Using SIESTA and vdW-DF-C09, we calculated the mean nearest-neighbour distance, formation energy, Fermi velocity and density of states near the Fermi level for 8 crystals of space group R3m, and the table shows the results.

```
crystal,mean nearest-neighbour distance (Å),formation energy (eV/atom),mean Fermi velocity (×10⁵ m/s),DOS within 0.2 eV of the Fermi level (states/eV per atom)
SiPbSb2,2.7030,0.2960,5.212,0.307
SiPbAs2,2.4829,0.1397,3.739,0.152
InBSbAs,2.3178,0.1374,8.956,0.343
AlSbAsP,2.4021,0.1174,8.771,0.404
BSbAsP,2.1580,-0.0092,12.625,0.233
CoPdSeO,2.0645,-0.3705,1.783,0.828
HfTiC,2.1645,-0.7288,3.293,0.571
NbTeS,2.5865,-0.8602,1.945,1.095
```

Here formation energy and density of states near the Fermi level pull in opposite directions. Where the formation energy is higher, the density of states near the Fermi level is usually lower. Compare InBSbAs with BSbAsP. InBSbAs has a higher formation energy, 0.1374 eV/atom against -0.0092 eV/atom, and still its density of states near the Fermi level, at 0.343 states/eV per atom, is higher than that of BSbAsP, at 0.233 states/eV per atom.